The table lists the distance to the site's neighbours and change in volume per atom of 7 tantalum-doped crystals, as calculated with EAM in LAMMPS.

```
crystal	crystal structure	defect	mean distance to neighbours (Å)	change in volume (%)
Zr2Ni	I4/mcm	Ta-doped, cell of 24 atoms	3.088	-0.97
Ti	hcp	Ta-doped, cell of 36 atoms	2.924	-0.08
TiMo3	Pm-3n	Ta-doped, cell of 32 atoms	2.959	0.34
Mo	bcc	Ta-doped, cell of 32 atoms	2.733	0.35
Fe	bcc	Ta-doped, cell of 32 atoms	2.522	0.36
W2Mo5	C2/m	Ta-doped, cell of 28 atoms	2.744	0.41
Cu	fcc	Ta-doped, cell of 27 atoms	2.588	1.07
```

The change in volume per atom ranges from −0.97 % for Ta-doped Zr2Ni to 1.07 % for Ta-doped Cu. Crystals with a larger change in volume per atom tend to have a smaller distance to the site's neighbours. Against the trend, a larger change in volume per atom is found for Ta-doped TiMo3 than for Ta-doped Ti (0.34 % and −0.08 %), whereas the distance to the site's neighbours of Ta-doped TiMo3 is larger: 2.959 Å, compared with 2.924 Å.